The following table gives calculated band gap, formation energy, volume per atom and effective electron mass for 15 crystals that contain magnesium. The calculations used PBEsol and were carried out in VASP.

| crystal | band gap (eV) | formation energy (eV/atom) | volume per atom (Å³) | electron mass (mₑ) |
|---|---|---|---|---|
| Mg4OF6 (P4_2/nmc) | 5.30 | -3.3537 | 10.3 | 0.466 |
| Mg3Ge2O7 (Cmc2_1) | 3.15 | -2.2930 | 9.6 | 0.372 |
| MgZnAlGa3O8 (R3m) | 3.13 | -2.2765 | 10.2 | 0.278 |
| Mg2SeS (P-4m2) | 2.71 | -1.3067 | 24.3 | 0.232 |
| Mg3Se2S (Cmc2_1) | 2.73 | -1.2857 | 24.9 | 0.208 |
| Mg7CdTe2S6 (P3m1) | 0.70 | -1.1264 | 25.2 | 0.253 |
| MgZnS2 (Cm) | 2.72 | -1.1076 | 20.9 | 0.216 |
| BaMg2As2 (P-3m1) | 1.04 | -0.9564 | 26.4 | 0.359 |
| Mg3Zn3Se5S (P3m1) | 1.70 | -0.9375 | 23.6 | 0.155 |
| MgZn4S5 (I-4) | 2.32 | -0.9285 | 19.9 | 0.188 |
| Mg2ZnCd3Te2Se4 (Cm) | 0.78 | -0.7116 | 28.4 | 0.105 |
| Mg2HgTe3 (I-4m2) | 1.02 | -0.5866 | 33.8 | 0.105 |
| MgAgHBr2 (Pmmm) | 1.90 | -0.5691 | 19.5 | 0.318 |
| MgGeAsN (P3m1) | 0.86 | -0.3779 | 17.9 | 0.275 |
| MgFePbH6 (F-43m) | 0.57 | -0.0483 | 9.1 | 0.771 |

- The formation energy spans a range from -3.3537 eV/atom for Mg4OF6 up to -0.0483 eV/atom for MgFePbH6.
- In most rows, a higher formation energy is paired with a smaller band gap. Treat this as a tendency, not a rule.
- When MgAgHBr2 and Mg7CdTe2S6 are compared, the tendency is reversed: MgAgHBr2 has the higher formation energy, -0.5691 eV/atom against -1.1264 eV/atom, yet its band gap is larger, 1.90 eV against 0.70 eV.
- Compare Mg7CdTe2S6 (formation energy -1.1264 eV/atom) with MgZnS2 (formation energy -1.1076 eV/atom). The formation energy is nearly the same, yet the band gap is 0.70 eV in one case and 2.72 eV in the other.
- For the 3 crystals that contain oxygen, the mean formation energy comes to -2.6411 eV/atom. For all others it comes to -0.8285 eV/atom.